We consider 8 crystals of space group Cmcm. Their density and volume per atom were computed in CP2K at the PBE level and are listed below.

\begin{tabular}{lrr}
\hline
crystal & density (g/cm³) & volume per atom (Å³) \\
\hline
CsCu2Cl3 & 3.48 & 29.12 \\
K2NiAs2 & 3.49 & 27.30 \\
CsCu2Br3 & 4.18 & 33.10 \\
CsCu2I3 & 4.47 & 39.66 \\
Y3TaO7 & 6.31 & 13.38 \\
Pd & 10.88 & 16.24 \\
Hf3AlN & 11.41 & 16.77 \\
WO2 & 12.13 & 9.85 \\
\hline
\end{tabular}

An inverse trend is visible. Crystals with a larger volume per atom mostly show a lower density. Compare CsCu2I3 and CsCu2Cl3. The volume per atom of CsCu2I3 is larger, at 39.66 Å³ against 29.12 Å³. Yet its density is higher: 4.47 g/cm³ against 3.48 g/cm³. Density depends on two quantities: mean atomic mass and volume per atom. CsCu2I3 has the larger volume per atom. However, its atoms are heavier on average (106.8 u against 61.1 u). This is why CsCu2I3 is denser than CsCu2Cl3. Consider the 3 crystals that contain caesium. Their mean volume per atom is 33.96 Å³. The remaining crystals average 16.71 Å³. In the series CsCu2Cl3 29.12 Å³, CsCu2Br3 33.10 Å³, CsCu2I3 39.66 Å³, one element is replaced by the next one down its group. With each step, the volume per atom increases.